Here are the calculated band gap and mean nearest-neighbour distance of 6 crystals of two elements. Method: rVV10, run in the unnamed plane-wave code.

| crystal | structure | band gap (eV) | mean nearest-neighbour distance (Å) |
|---|---|---|---|
| CF4 | C2/c | 9.010 | 1.34 |
| HgS | P3_221 | 1.145 | 2.43 |
| HgO | P3_221 | 1.095 | 2.08 |
| SiSe2 | P6_3/mmc | 0.000 | 2.61 |
| Ge2Te | P2_1/m | 0.000 | 2.58 |
| NbSe2 | P-3m1 | 0.000 | 2.64 |

- The mean nearest-neighbour distance is largest for NbSe2, with 2.64 Å, and smallest for CF4, with 1.34 Å.
- A larger mean nearest-neighbour distance tends to go with a smaller band gap.
- Not all crystals follow this. HgS has a larger mean nearest-neighbour distance than HgO, 2.43 Å against 2.08 Å. Its band gap, 1.145 eV, is still larger than the 1.095 eV of HgO.